## Crystals of space group Cmmm that contain bromine compared by band gap, volume per atom and lattice parameter c

We calculate the band gap, volume per atom and lattice parameter c of 13 crystals of space group Cmmm that contain bromine with PBE+D3(BJ) in VASP and collect the values in the table below. We obtain the mean atomic mass from the formula, not from the calculations.

<table>
<tr><th>crystal</th><th>band gap (eV)</th><th>mean atomic mass (u)</th><th>volume per atom (Å³)</th><th>c (Å)</th></tr>
<tr><td>HfBr2F2</td><td>2.422</td><td>75</td><td>28.22</td><td>4.13</td></tr>
<tr><td>LiAlBr4</td><td>2.395</td><td>59</td><td>24.53</td><td>3.75</td></tr>
<tr><td>NaAlBr4</td><td>2.181</td><td>62</td><td>27.31</td><td>3.85</td></tr>
<tr><td>LiScBr4</td><td>2.066</td><td>62</td><td>26.60</td><td>3.89</td></tr>
<tr><td>LiInBr4</td><td>1.508</td><td>74</td><td>27.44</td><td>4.01</td></tr>
<tr><td>LiGaBr4</td><td>1.117</td><td>66</td><td>25.10</td><td>3.83</td></tr>
<tr><td>TiBr2F2</td><td>0.541</td><td>49</td><td>24.54</td><td>3.91</td></tr>
<tr><td>AlCuBr4</td><td>0.461</td><td>68</td><td>24.53</td><td>3.72</td></tr>
<tr><td>TiH2Br2</td><td>0.382</td><td>42</td><td>22.09</td><td>3.70</td></tr>
<tr><td>TiBr2Cl2</td><td>0.301</td><td>56</td><td>35.29</td><td>4.80</td></tr>
<tr><td>GaAuBr4</td><td>0.000</td><td>98</td><td>27.89</td><td>3.87</td></tr>
<tr><td>SbBr4</td><td>0.000</td><td>88</td><td>31.95</td><td>3.97</td></tr>
<tr><td>OsI2Br2</td><td>0.000</td><td>121</td><td>28.50</td><td>3.96</td></tr>
</table>

The lattice parameter c ranges from 3.70 Å for TiH2Br2 to 4.80 Å for TiBr2Cl2. Crystals with a larger volume per atom mostly have a larger lattice parameter c as well. NaAlBr4 breaks the pattern relative to TiBr2F2. Its volume per atom is larger (27.31 Å³ against 24.54 Å³), and still its lattice parameter c is smaller (3.85 Å against 3.91 Å). SbBr4 and HfBr2F2 also break the tendency: SbBr4 has the larger volume per atom (31.95 Å³ against 28.22 Å³), yet its lattice parameter c is smaller than that of HfBr2F2 (3.97 Å against 4.13 Å).